### Results for crystals that contain tin: densities of states near the Fermi level

Listed are 11 crystals that contain tin with their densities of states near the Fermi level, as calculated in CP2K 2026.2 with LDA. The crystal structures had been relaxed with PBEsol beforehand. The mean atomic mass was not calculated but followed from the formula.

```
crystal     structure  DOS within 0.2 eV of the Fermi level (states/eV per atom)  mean atomic mass (u)
Ge3Sn            C2/m                                                      0.083                 84.15
SnC              P3m1                                                      0.091                 65.36
MnCu2SnS4       I-42m                                                      0.150                 53.62
SnPbBi2O6      P4/mmm                                                      0.168                 83.99
Ag3Sn           Fm-3m                                                      0.218                110.58
HgSnN2           P3m1                                                      0.253                 86.83
Zn3InAg3Sn         Pm                                                      0.336                 94.16
InCuAgSn           Pm                                                      0.348                101.24
InCuAgSn       Pmn2_1                                                      0.353                101.24
CoCu2SnS4       I-42m                                                      0.514                 54.12
Ti3Sn        P6_3/mmc                                                      1.043                 65.58
```

The data gave no sign of a clear link between density of states near the Fermi level and mean atomic mass. At the top of the range in density of states near the Fermi level stood Ti3Sn with 1.043 states/eV per atom, and at the bottom Ge3Sn with 0.083 states/eV per atom.